Point defects in crystals that contain nitrogen: change in volume per atom and maximum gap near the Fermi level

Here you find calculated change in volume per atom and maximum gap near the Fermi level for 20 point defects in crystals that contain nitrogen. The method is PBEsol, and the program is VASP 6.6.1.

| crystal | crystal structure | defect | change in volume (%) | max. gap near the Fermi level (eV) |
|---|---|---|---|---|
| KLiSnN2 | P-4m2 | Bi-doped, cell of 30 atoms | 2.47 | 0.220 |
| ScAlN2 | P-3m1 | Cd-doped, cell of 48 atoms | 2.12 | 0.273 |
| Sn3N4 | P6_3/m | Ga-doped, cell of 28 atoms | -1.84 | 0.458 |
| Sc3InN4 | C2/m | 16.7% Zr | 0.69 | 0.485 |
| AlGaIn2N4 | P3m1 | Cd-doped, cell of 32 atoms | 2.40 | 0.554 |
| MgSiN2 | R3m | 7.14% C | 0.90 | 0.614 |
| Y2ScInN4 | R3m | Si-doped, cell of 32 atoms | -0.90 | 0.634 |
| Y2InN3 | I4/mmm | Sn-doped, cell of 30 atoms | 0.49 | 0.688 |
| Si3Ge2SnN8 | Pm | Bi-doped, cell of 28 atoms | 3.20 | 0.777 |
| Sc2AlN3 | Cmc2_1 | Pb-doped, cell of 36 atoms | 3.44 | 0.782 |
| Ga3InN4 | Pm | 8.33% Si | -0.31 | 0.989 |
| GaAlN2 | P3m1 | Mn-doped, cell of 48 atoms | 0.43 | 1.059 |
| YGa3N4 | P3m1 | In-doped, cell of 32 atoms | 2.04 | 1.430 |
| Si2GeSn3N8 | Pm | Ga-doped, cell of 28 atoms | -2.57 | 1.508 |
| LiH2N | I-4 | 25% C | 4.15 | 1.536 |
| ScGaInN3 | P3m1 | Al-doped, cell of 24 atoms | -0.87 | 1.607 |
| TaNO | P2_1/c | S-doped, cell of 24 atoms | 4.68 | 1.623 |
| Si5GeN8 | Pm | 10% Sb | 3.93 | 1.840 |
| Al5GaN6 | P31m | 16.7% O | 2.60 | 2.950 |
| SrHfC3N6 | R3 | Ca-doped, cell of 44 atoms | -1.44 | 3.518 |

We find no clear link between change in volume per atom and maximum gap near the Fermi level in this data. The change in volume per atom spans from -2.57 % for Ga-doped Si2GeSn3N8 to 4.68 % for S-doped TaNO.